Phosphorus-doped crystals compared by density of states near the Fermi level and substitution energy

The table lists the density of states near the Fermi level and substitution energy of 10 phosphorus-doped crystals, calculated with r2SCAN in GPAW.

| crystal | crystal structure | defect | DOS within 0.4 eV of the Fermi level (states/eV per atom) | substitution energy (eV) |
|---|---|---|---|---|
| TaN | NiAs type | P-doped, cell of 36 atoms | 0.16 | 4.11 |
| TiMoN2 | P-3m1 | P-doped, cell of 36 atoms | 0.42 | 3.01 |
| TiTaCN | R3m | P-doped, cell of 28 atoms | 0.35 | 2.35 |
| VC | rock salt | P-doped, cell of 32 atoms | 0.50 | 1.38 |
| CaN2 | I4/mmm | P-doped, cell of 24 atoms | 0.44 | 0.90 |
| HfTiC2 | R-3m | P-doped, cell of 28 atoms | 0.15 | 0.48 |
| Ge | R-3 | P-doped, cell of 32 atoms | 0.17 | 0.33 |
| ZrHfAl4C5 | R3m | P-doped, cell of 33 atoms | 0.10 | 0.12 |
| Si5C | P-6m2 | P-doped, cell of 36 atoms | 0.15 | -0.30 |
| Si3C | P-4m2 | P-doped, cell of 32 atoms | 0.09 | -1.09 |

The density of states near the Fermi level ranges from 0.09 states/eV per atom for P-doped Si3C to 0.50 states/eV per atom for P-doped VC. With some exceptions, the crystals with higher densities of states near the Fermi level are also those with higher substitution energies.

The tendency does not hold for P-doped CaN2 and P-doped TaN. The density of states near the Fermi level of P-doped CaN2, 0.44 states/eV per atom, is higher than that of P-doped TaN, 0.16 states/eV per atom, but its substitution energy, 0.90 eV, is lower than the 4.11 eV of P-doped TaN. The tendency is also broken by P-doped VC and P-doped TiMoN2. Although the density of states near the Fermi level of P-doped VC is higher, at 0.50 states/eV per atom against 0.42 states/eV per atom, its substitution energy of 1.38 eV is lower than the 3.01 eV of P-doped TiMoN2. Among the 4 crystals that contain nitrogen, the density of states near the Fermi level averages 0.34 states/eV per atom, and among the others it averages 0.19 states/eV per atom.